For each of 10 crystals of space group P3m1, the table shows the basal-plane Drude plasma energy and density of states near the Fermi level. These are calculated values (PBEsol, VASP).

<table>
<tr><th>crystal</th><th>basal-plane Drude plasma energy (eV)</th><th>DOS within 0.2 eV of the Fermi level (states/eV per atom)</th></tr>
<tr><td>Ta2VMoC2</td><td>3.96</td><td>0.41</td></tr>
<tr><td>Al3NiCuPt</td><td>6.39</td><td>0.25</td></tr>
<tr><td>In2CuAg</td><td>8.24</td><td>0.35</td></tr>
<tr><td>Sn5C</td><td>2.94</td><td>0.31</td></tr>
<tr><td>TaGaN2</td><td>3.78</td><td>0.43</td></tr>
<tr><td>InCoAu2</td><td>5.09</td><td>0.88</td></tr>
<tr><td>TaW2CN2</td><td>4.65</td><td>0.31</td></tr>
<tr><td>NbCrGe</td><td>4.07</td><td>0.76</td></tr>
<tr><td>ZrMoN</td><td>4.37</td><td>0.31</td></tr>
<tr><td>WMoB</td><td>4.94</td><td>0.40</td></tr>
</table>

Of all entries, InCoAu2 has the highest density of states near the Fermi level (0.88 states/eV per atom) and Al3NiCuPt the lowest density of states near the Fermi level (0.25 states/eV per atom). There is no obvious link between the density of states near the Fermi level and the basal-plane Drude plasma energy here.